For 11 crystals that contain antimony, the table gives the minimum direct gaps as calculated with G0W0@LDA. The calculations were run in ABINIT. Before these calculations, the structures had been relaxed with a different method, r2SCAN. Unlike the other columns, the mean atomic mass needs no calculation, since it is fixed by the formula alone.

| crystal | mean atomic mass (u) | minimum direct gap (eV) |
|---|---|---|
| CsK2Sb (Heusler) | 83.2 | 1.508 |
| Li3Sb (Fm-3m) | 35.6 | 3.171 |
| CsLi2Sb (Heusler) | 67.1 | 1.750 |
| InAlSb2 (P3m1) | 96.3 | 0.799 |
| TaFeSb (half-Heusler) | 119.5 | 1.314 |
| AlSb (zinc blende) | 74.4 | 1.960 |
| InAlSb2 (P-4m2) | 96.3 | 0.872 |
| K3Sb (Fm-3m) | 59.8 | 1.247 |
| NaLi2Sb (Heusler) | 39.7 | 2.464 |
| Mg3Sb2 (P-3m1) | 63.3 | 1.621 |
| NbFeSb (half-Heusler) | 90.2 | 0.806 |

The mean atomic mass mostly runs against the minimum direct gap, so that a larger minimum direct gap tends to come with a lower mean atomic mass. One exception is TaFeSb compared with NbFeSb: its minimum direct gap is larger, 1.314 eV against 0.806 eV, but its mean atomic mass of 119.5 u is higher than the 90.2 u of NbFeSb. A further exception concerns AlSb and K3Sb. AlSb has the larger minimum direct gap of the two (1.960 eV against 1.247 eV), yet its mean atomic mass of 74.4 u is higher than the 59.8 u of K3Sb. The minimum direct gap ranges from 0.799 eV for InAlSb2 (P3m1) to 3.171 eV for Li3Sb.